## A table of band gaps for crystals of two elements

We calculated the band gaps of 13 crystals of two elements with rev-vdW-DF2, using Quantum ESPRESSO. The results are shown in the table below. These calculations did not relax the structures themselves. The structures had already been relaxed with PBE+D3(BJ). The mean atomic mass is given for reference. It follows from the formula and is not something the calculations produce.

| crystal | band gap (eV) | mean atomic mass (u) |
|---|---|---|
| PtTe (R-3m) | 0.0 | 161 |
| LaI3 (R-3) | 2.8 | 130 |
| AsI3 (R-3) | 2.0 | 114 |
| HfSe2 (CdI2 type) | 0.2 | 112 |
| WS2 (P6_3/mmc) | 0.8 | 83 |
| HfS2 (CdI2 type) | 0.8 | 81 |
| TiSe2 (CdI2 type) | 0.0 | 69 |
| HfCl4 (P2/c) | 3.9 | 64 |
| MoS2 (P6_3/mmc) | 0.7 | 53 |
| MoS2 (R3m) | 0.7 | 53 |
| SnCl4 (P2/c) | 2.2 | 52 |
| VS2 (CdI2 type) | 0.0 | 38 |
| TiS2 (CdI2 type) | 0.0 | 37 |

If we compare the band gap with the mean atomic mass, no clear pattern appears. Knowing one of them here does not tell us much about the other. We can split the table into two groups. The 6 crystals that contain sulfur have an average band gap of 0.5 eV, and the other crystals average 1.6 eV.